Crystals of space group C222 that contain oxygen: lattice parameter a, density and band gap

Calculated values of lattice parameter a, density and band gap are given for 6 crystals of space group C222 that contain oxygen. The calculations used PBEsol in Quantum ESPRESSO.

```
crystal    a (Å)  density (g/cm³)  band gap (eV)
AlSi2O6   5.0979             2.19           0.00
Y2TaNbO8  5.6332             5.53           2.22
Zr3TiO8   5.5668             4.62           2.97
Ge2CO6    5.0322             3.57           3.44
Zr3HfO8   5.6517             5.68           4.00
HfSi3O8   5.1190             5.46           4.78
```

Values of lattice parameter a range from 5.0322 Å for Ge2CO6 to 5.6517 Å for Zr3HfO8. On the whole, the lattice parameter a rises with the density. Compare Ge2CO6 with AlSi2O6: the density is 3.57 g/cm³ against 2.19 g/cm³, so higher for Ge2CO6, while the lattice parameter a of Ge2CO6 is smaller, 5.0322 Å against 5.0979 Å. As a rule, band gaps from PBEsol come out smaller than measured.